Using PBE+D3(BJ) in VASP 6.6.1, we obtained the density of states at the Fermi level and lattice parameter a of 6 crystals of space group R3m. The table shows them. The mean atomic mass follows directly from the composition. It is not computed.

| crystal | DOS at the Fermi level (states/eV per atom) | mean atomic mass (u) | a (Å) |
|---|---|---|---|
| GaSbTeSe2 | 0.148 | 95.4 | 3.9337 |
| GaTlTeS | 0.233 | 108.4 | 3.9665 |
| SiPbSb2 | 0.282 | 119.7 | 4.1537 |
| ScGaTeSe2 | 0.326 | 80.0 | 3.8213 |
| ReTeSe | 0.825 | 130.9 | 3.3128 |
| NbTeSe | 0.930 | 99.8 | 3.5213 |

The density of states at the Fermi level ranges from 0.148 states/eV per atom for GaSbTeSe2 to 0.930 states/eV per atom for NbTeSe. A trend links the two properties. When the density of states at the Fermi level is higher, the lattice parameter a is usually smaller. SiPbSb2 and GaSbTeSe2 go against this trend. The density of states at the Fermi level of SiPbSb2 is higher (0.282 states/eV per atom against 0.148 states/eV per atom). Yet its lattice parameter a is larger: 4.1537 Å against 3.9337 Å. On average, the density of states at the Fermi level is 0.236 states/eV per atom for the 3 crystals that contain gallium. For the rest, it is 0.679 states/eV per atom.